Crystals that contain vanadium, calculated net spin moments per atom

For 6 crystals that contain vanadium, the net spin moments per atom were calculated with LDA (VWN) using FLEUR. The results are given below. The geometries used here had been relaxed with r2SCAN. No calculation is involved in the mean atomic mass, which is determined by the formula.

```
crystal,net moment per atom (μB),mean atomic mass (u)
VCl (rock salt),1.8,43
V4GaTe8 (F-43m),0.5,100
HfVO4 (P4/mmm),0.2,49
V4GaS8 (F-43m),0.0,41
Nb2VCN2 (I4mm),0.0,46
V6AlSn (Pm-3),0.0,56
```

Within this set, the net spin moment per atom does not follow the mean atomic mass in any clear way.